Calculated mean nearest-neighbour distance and work function, films with (100) faces

The following table holds mean nearest-neighbour distance and work function of 7 films with (100) faces, as computed with PBEsol in VASP.

\begin{tabular}{lrrrr}
\hline
crystal & crystal structure & film & mean nearest-neighbour distance (Å) & work function (eV) \\
\hline
InAu3(100) & Pmmn & 4.7 Å & 2.905 & 4.7 \\
BaSi(100) & – & 7 Å, Ba at the surface & 2.872 & 3.1 \\
FeNi2Cu(100) & – & 8 Å, Fe at the surface & 2.421 & 5.1 \\
Pt2SiGe(100) & Pmn2\_1 & 5.4 Å & 2.406 & 4.8 \\
CoIrSi2(100) & P2\_1 & 9.1 Å & 2.309 & 4.9 \\
TaVN2(100) & Imm2 & 8.5 Å & 2.053 & 4.3 \\
TiNbO4(100) & – & 10 Å, O at the surface & 1.917 & 4.8 \\
\hline
\end{tabular}

The work function is largest for FeNi2Cu(100) (5.1 eV) and smallest for BaSi(100) (3.1 eV). We find no clear link between the mean nearest-neighbour distance and the work function for these crystals. The mean nearest-neighbour distance hardly separates InAu3(100) (2.905 Å) from BaSi(100) (2.872 Å). The work function does, with 4.7 eV against 3.1 eV.